## Density and lattice parameter a across crystals with the rock-salt structure

This section reports the density and lattice parameter a of 12 crystals with the rock-salt structure. The values were computed at the PET-OMAD-S+D3(BJ) level using UPET. The mean atomic mass requires no calculation of the crystal. It is fixed by the composition.

```
crystal  mean atomic mass (u)  density (g/cm³)  a (Å)
GaN                      41.9              7.5   4.20
LiF                      13.0              2.8   3.95
MgSe                     51.6              4.4   5.37
LiBr                     43.4              3.9   5.31
SrS                      59.8              3.9   5.90
BaS                      84.7              4.6   6.27
BaTe                    132.5              5.5   6.84
MgS                      28.2              2.8   5.11
CdS                      72.2              6.3   5.34
RbF                      52.2              4.1   5.53
LiCl                     21.2              2.3   4.98
AgI                     117.4              7.6   5.89
```

Where the mean atomic mass is higher, the density is mostly higher too. The tendency does not hold for SrS and GaN. Of the two, SrS has the higher mean atomic mass, at 59.8 u compared with 41.9 u. Its density, however, is lower: 3.9 g/cm³ compared with 7.5 g/cm³. Density is the mean atomic mass divided by the volume per atom. The atoms of SrS are heavier than those of GaN. They also take up more room, with 25.61 Å³ against 9.23 Å³. The gain in volume is larger than the gain in mass, so SrS is the less dense of the two. The series LiF 2.8 g/cm³, LiCl 2.3 g/cm³, LiBr 3.9 g/cm³ shows no steady trend in the density as one element moves down its group.